### Crystals that contain sulfur compared by effective hole mass and minimum direct gap

Tabulated are calculated effective hole mass and minimum direct gap (PBE+D3(BJ), SIESTA 5.4.2) for 6 crystals that contain sulfur. Structures were relaxed beforehand with PBE.

```
crystal             hole mass (mₑ)  minimum direct gap (eV)
La3AgSiS7 (P6_3)               1.2                     2.06
Mg3Cd3SeS5 (P3m1)              0.6                     1.79
Zn5SeS4 (R3m)                  0.4                     1.72
MgZn2Cd3S6 (P3m1)              0.5                     1.53
ZnCdSeS (P3m1)                 0.3                     0.85
Cd7Te2Se2S3 (Imm2)             0.2                     0.44
```

Extremes of minimum direct gap: La3AgSiS7 at 2.06 eV and Cd7Te2Se2S3 at 0.44 eV. A larger minimum direct gap tends to go with a larger effective hole mass. Zn5SeS4 and MgZn2Cd3S6 run against this trend. The minimum direct gap of Zn5SeS4 is larger (1.72 eV against 1.53 eV), but its effective hole mass is smaller (0.4 mₑ against 0.5 mₑ).